## Worked example with crystals of three elements: density of states near the Fermi level and volume per atom

Here we look at 7 crystals of three elements. For each one, the table gives the density of states near the Fermi level and volume per atom as calculated with r2SCAN using the unnamed code.

| crystal | structure | DOS within 0.2 eV of the Fermi level (states/eV per atom) | volume per atom (Å³) |
|---|---|---|---|
| LaNiSi | I4_1md | 0.74 | 20.4 |
| CaNdMg4 | F-43m | 1.35 | 28.2 |
| HfAl3Co4 | Im-3m | 0.37 | 12.5 |
| InBP2 | P-3m1 | 0.34 | 17.3 |
| ZrWN | P3m1 | 0.32 | 13.9 |
| Si5GeC4 | P3m1 | 0.15 | 13.0 |
| PdTeSe | P3m1 | 0.41 | 22.5 |

One trend stands out: when the volume per atom is larger, the density of states near the Fermi level is in most cases higher too. Exceptions do occur, such as ZrWN compared with HfAl3Co4. With 13.9 Å³ against 12.5 Å³, ZrWN has the larger volume per atom, but its density of states near the Fermi level (0.32 states/eV per atom) is lower than that of HfAl3Co4 (0.37 states/eV per atom). A quick scan shows that the volume per atom ranges from 12.5 Å³ for HfAl3Co4 up to 28.2 Å³ for CaNdMg4.